Table: formation energy and mean nearest-neighbour distance, crystals of space group Pnma

For each of 7 crystals of space group Pnma, the formation energy and mean nearest-neighbour distance were calculated with PET-OMAD-S, using UPET, and are entered in the table.

```
crystal  formation energy (eV/atom)  mean nearest-neighbour distance (Å)
CuAsS                       −0.1881                               2.2640
GaAu                        −0.2467                               2.6086
VAs                         −0.5456                               2.4188
TiRuSi                      −0.8499                               2.4728
HfPtSi                      −1.1684                               2.5492
LuPtSi                      −1.2042                               2.6086
CsCaI3                      −1.7636                               3.2197
```

The highest formation energy in the table is that of CuAsS (−0.1881 eV/atom), the lowest that of CsCaI3 (−1.7636 eV/atom). The mean nearest-neighbour distance broadly runs against the formation energy: a higher formation energy usually comes with a smaller mean nearest-neighbour distance. Against the trend, GaAu has a mean nearest-neighbour distance of 2.6086 Å, larger than the 2.4728 Å of TiRuSi, even though its formation energy of −0.2467 eV/atom is higher than the −0.8499 eV/atom of TiRuSi.